**Table of titanium vacancies with outward shift of the neighbours and maximum shift of a host atom**

The table lists outward shift of the neighbours and maximum shift of a host atom for 18 titanium vacancies. We compute all values with PBE in VASP.

| crystal | crystal structure | defect | mean outward shift of neighbours (Å) | max. shift of a host atom (Å) |
|---|---|---|---|---|
| TiAlCu | P3m1 | Ti vacancy, cell of 26 atoms | 0.00 | 0.1 |
| Ti2CN | P4/mmm | Ti vacancy (next to 4 C and 2 N), cell of 31 atoms | 0.06 | 0.1 |
| Ti2SiGe | Pmmm | Ti vacancy (site 2 of 2), cell of 31 atoms | -0.03 | 0.1 |
| Ti2O | CdI2 type | Ti vacancy, cell of 26 atoms | 0.09 | 0.1 |
| TiAlC2 | R-3m | Ti vacancy, cell of 27 atoms | 0.05 | 0.1 |
| Hf2TiN3 | P-3m1 | Ti vacancy, cell of 47 atoms | 0.08 | 0.1 |
| Ti3Hg | Pm-3n | Ti vacancy, cell of 31 atoms | -0.02 | 0.1 |
| Ba2ZrTiO6 | Fm-3m | Ti vacancy, cell of 39 atoms | 0.13 | 0.1 |
| TiTaSi4 | F222 | Ti vacancy, cell of 35 atoms | -0.03 | 0.1 |
| TiSi | Cmmm | Ti vacancy, cell of 31 atoms | -0.06 | 0.1 |
| Zr2TiPtSi4 | Pm | Ti vacancy, cell of 31 atoms | -0.01 | 0.2 |
| TiMo3N4 | P-6m2 | Ti vacancy, +1.5% biaxial strain in the (0001) plane, cell of 31 atoms | 0.09 | 0.2 |
| TiNbO4 | I-4m2 | Ti vacancy, cell of 29 atoms | 0.18 | 0.2 |
| ZrTi2H3 | Ama2 | Ti vacancy (site 1 of 2), cell of 23 atoms | -0.14 | 0.2 |
| Ba2SrTi3O9 | P4mm | Ti vacancy (site 2 of 3), cell of 29 atoms | 0.13 | 0.5 |
| TiSi5C6 | P3m1 | Ti vacancy, cell of 47 atoms | 0.54 | 1.0 |
| ZrHfTi2Se8 | Pm | Ti vacancy (site 1 of 2), cell of 23 atoms | -0.12 | 1.3 |
| BaCaTi2O6 | Amm2 | Ti vacancy, cell of 29 atoms | -0.13 | 1.5 |

In this table the maximum shift of a host atom and the outward shift of the neighbours show no clear relation. The outward shift of the neighbours is largest for the Ti vacancy in TiSi5C6 (0.54 Å) and smallest for the Ti vacancy in ZrTi2H3 (-0.14 Å).